### Computed density and band gap of crystals of space group P-3m1 that contain oxygen

For 10 crystals of space group P-3m1 that contain oxygen, density and band gap were calculated with revPBE in SIESTA and are given in the table. Calculations of this kind do not show whether all of these crystals can be made, and some of them exist only on paper.

| crystal | density (g/cm³) | band gap (eV) |
|---|---|---|
| Sr3Hf2SnO9 | 6.749 | 3.78 |
| Ba3Hf2SnO9 | 7.558 | 3.70 |
| Li2ScAlO4 | 2.658 | 3.42 |
| Sr3Hf2TiO9 | 6.500 | 2.62 |
| Ba3HfSn2O9 | 7.106 | 1.71 |
| ScAlCu2O4 | 4.589 | 1.69 |
| ScAlAg2O4 | 5.572 | 1.50 |
| ScAlIn2O4 | 5.502 | 0.00 |
| Sr3Hf2NbO9 | 6.653 | 0.00 |
| Sr3Hf2TaO9 | 7.350 | 0.00 |

At the top of the range in density stood Ba3Hf2SnO9 with 7.558 g/cm³, and at the bottom Li2ScAlO4 with 2.658 g/cm³. The density and the band gap did not follow each other in any clear way here. Sr3Hf2SnO9 and Sr3Hf2NbO9 had nearly the same density (6.749 g/cm³ and 6.653 g/cm³) but clearly different band gap: 3.78 eV against 0.00 eV. Of the crystals listed, 4 contain scandium. Their mean density was 4.580 g/cm³, that of the others 6.986 g/cm³.